### Table: Fermi velocity and volume per atom for crystals that contain molybdenum

Below are the Fermi velocity and volume per atom of 11 crystals that contain molybdenum. None of these numbers comes from experiment. They were all calculated in VASP at the r2SCAN level.

| crystal | structure | mean Fermi velocity (×10⁵ m/s) | volume per atom (Å³) |
|---|---|---|---|
| NbMo | R-3m | 6.03 | 17.20 |
| AlWMo | I4mm | 3.73 | 15.52 |
| Nb3Mo | Fm-3m | 5.92 | 17.25 |
| Pt2WMo | Pmm2 | 4.11 | 15.24 |
| LiMoS2 | R-3m | 3.96 | 15.41 |
| MoAs | NiAs type | 5.44 | 16.21 |
| WMoN2 | Imm2 | 6.03 | 10.18 |
| Al2NiMo | Heusler | 4.12 | 13.43 |
| WMo | P4/nmm | 5.37 | 15.83 |
| WMo2 | I4/mmm | 7.42 | 15.78 |
| IrMo | R-3m | 6.62 | 14.87 |

For Nb3Mo the volume per atom is 17.25 Å³. No crystal in the table goes above that. For WMoN2 it is 10.18 Å³, and none goes below. Now compare volume per atom and Fermi velocity. In this table there is no clear relation between them. Take AlWMo and WMo2. By volume per atom they are almost twins, at 15.52 Å³ and 15.78 Å³. By Fermi velocity they differ clearly, at 3.73 ×10⁵ m/s and 7.42 ×10⁵ m/s.